Crystals of space group C2/m that contain germanium: mean nearest-neighbour distance, band gap and bulk modulus

This table collects 10 crystals of space group C2/m that contain germanium together with their mean nearest-neighbour distance, band gap and bulk modulus. The values come from calculations with r2SCAN, run in the unnamed code.

| crystal | mean nearest-neighbour distance (Å) | band gap (eV) | bulk modulus (GPa) |
|---|---|---|---|
| Ti3GeO8 | 1.91 | 1.9 | 239 |
| GeSn3O8 | 1.96 | 1.8 | 215 |
| IrGe | 2.50 | 0.0 | 201 |
| ReGe2 | 2.54 | 0.0 | 172 |
| Si3Ge | 2.37 | 0.7 | 91 |
| SiGe | 2.38 | 0.7 | 84 |
| Ca6Ge2SO | 2.54 | 0.9 | 50 |
| GeSn2Se4 | 2.76 | 0.0 | 47 |
| GeSn2Te2Se2 | 2.88 | 0.0 | 46 |
| GeSn2Te4 | 2.97 | 0.0 | 37 |

There is a tendency here: a larger mean nearest-neighbour distance usually goes along with a lower bulk modulus. The trend is not followed by IrGe and Si3Ge. The mean nearest-neighbour distance of IrGe is larger (2.50 Å, against 2.37 Å for Si3Ge), while the bulk modulus of IrGe, at 201 GPa, is higher than the 91 GPa of Si3Ge. The highest bulk modulus belongs to Ti3GeO8 (239 GPa), and the lowest to GeSn2Te4 (37 GPa).